### Calculated densities of states near the Fermi level for crystals of space group I4/mmm

The table lists the densities of states near the Fermi level of 7 crystals of space group I4/mmm, calculated with LDA (VWN) in FLEUR. All structures were relaxed with r2SCAN before these calculations. The mean atomic mass does not come from the calculations. It follows from the formula.

```
crystal,DOS within 0.2 eV of the Fermi level (states/eV per atom),mean atomic mass (u)
TiAl3,0.35,32.2
ZrAl3,0.27,43.0
Ti3Cu4,0.63,56.8
Sr2Ti2Sb2OF2,0.41,63.2
HfAl3,0.28,64.9
V7Ir,0.88,68.6
BaRh2Bi2,1.00,152.2
```

Crystals with a higher density of states near the Fermi level mostly have a higher mean atomic mass as well. Compare Ti3Cu4 with HfAl3: Ti3Cu4 has the higher density of states near the Fermi level (0.63 states/eV per atom versus 0.28 states/eV per atom) but the lower mean atomic mass (56.8 u versus 64.9 u).

The density of states near the Fermi level ranges from 0.27 states/eV per atom for ZrAl3 to 1.00 states/eV per atom for BaRh2Bi2. TiAl3 0.35 states/eV per atom, ZrAl3 0.27 states/eV per atom, HfAl3 0.28 states/eV per atom: one element moves down its group, yet the density of states near the Fermi level follows no single direction.